Crystals of three elements: minimum direct gaps

I calculated the minimum direct gaps for 18 crystals of three elements with WC, using Quantum ESPRESSO, and put the results in the table below. The structures themselves come from an earlier relaxation with r2SCAN, not with the method used here. The mean atomic mass doesn't come out of the calculations at all. It is fixed by the formula.

\begin{tabular}{lrr}
\hline
crystal & minimum direct gap (eV) & mean atomic mass (u) \\
\hline
BiPO4 (Cmcm) & 4.0 & 50.66 \\
LiTaO3 (R-3c) & 3.3 & 47.18 \\
AlBiO3 (R3c) & 2.9 & 56.79 \\
Al3InAs4 (I-42m) & 1.2 & 61.93 \\
SrVN2 (P2\_1/c) & 0.3 & 41.64 \\
ScAlO3 (R3c) & 4.8 & 23.99 \\
BaZrO3 (cubic perovskite) & 3.3 & 55.31 \\
CaZrN2 (R-3m) & 1.0 & 39.83 \\
YCuO2 (P6\_3/mmc) & 2.7 & 46.11 \\
NaBiO3 (R-3c) & 0.5 & 55.99 \\
SrCd2P2 (P-3m1) & 0.6 & 74.88 \\
Sc5Al3N8 (R-3m) & 1.5 & 26.11 \\
TaVO5 (P2\_1/m) & 1.8 & 44.56 \\
BiSbO4 (Cmmm) & 2.0 & 65.79 \\
Zr3GeO8 (Pmmm) & 1.3 & 39.52 \\
Cs3AuGe4 (Pmmn) & 1.0 & 110.78 \\
Ta3NbO10 (P1) & 3.1 & 56.84 \\
RhPSe (P2\_13) & 1.4 & 70.95 \\
\hline
\end{tabular}

I don't see any clear relation between the mean atomic mass and the minimum direct gap in this table.